This memo collects calculated lattice parameter a and minimum direct gap for 8 crystals with the cubic perovskite structure. The calculations were run with PBE+D3 in CP2K 2026.2.

| crystal | a (Å) | minimum direct gap (eV) |
|---|---|---|
| CsPbBr3 | 5.931 | 1.779 |
| CsCdF3 | 4.555 | 4.168 |
| CsGeI3 | 6.016 | 0.370 |
| TlPbI3 | 6.224 | 1.179 |
| CsCdBr3 | 5.575 | 1.054 |
| CsPbI3 | 6.351 | 1.086 |
| CsPbF3 | 4.878 | 2.855 |
| KZnF3 | 4.131 | 5.219 |

The minimum direct gap and the lattice parameter a mostly move in opposite directions. A crystal with a larger minimum direct gap usually has a smaller lattice parameter a. Comparing TlPbI3 with CsCdBr3 shows an exception. The minimum direct gap of TlPbI3 is larger (1.179 eV against 1.054 eV), while its lattice parameter a is larger (6.224 Å against 5.575 Å). In the comparison of CsPbI3 with CsGeI3, the tendency is broken as well. The minimum direct gap is 1.086 eV for CsPbI3 and 0.370 eV for CsGeI3, so CsPbI3 has the larger minimum direct gap. The lattice parameter a of CsPbI3 is still larger, with 6.351 Å against 6.016 Å. Of the crystals in the table, CsPbI3 has the largest lattice parameter a, at 6.351 Å, and KZnF3 has the smallest, at 4.131 Å.